# Survey of mean nearest-neighbour distances across crystals of three elements

Calculations with PBEsol in VASP provided the mean nearest-neighbour distances of 13 crystals of three elements, which are presented in the following table. The mean atomic mass requires no calculation of the kind reported here, since it is fixed by the chemical formula.

| crystal | structure | mean atomic mass (u) | mean nearest-neighbour distance (Å) |
|---|---|---|---|
| Sc3CoC4 | Immm | 30.23 | 1.86 |
| CoNi2B3 | C2/m | 34.79 | 1.93 |
| Mg4Ta2O9 | P3 | 40.21 | 1.95 |
| Ta2SO4 | C2/m | 65.42 | 1.97 |
| TaNb3O8 | Cmmm | 48.97 | 2.01 |
| TaMoO4 | P2_1/c | 56.82 | 2.02 |
| Au2O3F | R-3m | 76.82 | 2.10 |
| HfMo5N6 | P-6m2 | 61.86 | 2.15 |
| MnGaFe2 | Heusler | 59.09 | 2.43 |
| HfZn5Ni | P4/mmm | 80.58 | 2.52 |
| CoNi4Pd5 | P-6m2 | 82.58 | 2.59 |
| In3SbP2 | C222_1 | 88.03 | 2.60 |
| Ca3AsP | Pm-3m | 45.23 | 2.90 |

Crystals with a larger mean nearest-neighbour distance tend to have a higher mean atomic mass as well, although the trend is not without exceptions. One departure from the trend concerns Ca3AsP and Au2O3F. With 2.90 Å against 2.10 Å, Ca3AsP has the larger mean nearest-neighbour distance, but its mean atomic mass (45.23 u) is lower than that of Au2O3F (76.82 u). The largest mean nearest-neighbour distance in the table belongs to Ca3AsP, with 2.90 Å. At the other end of the range lies Sc3CoC4, with 1.86 Å.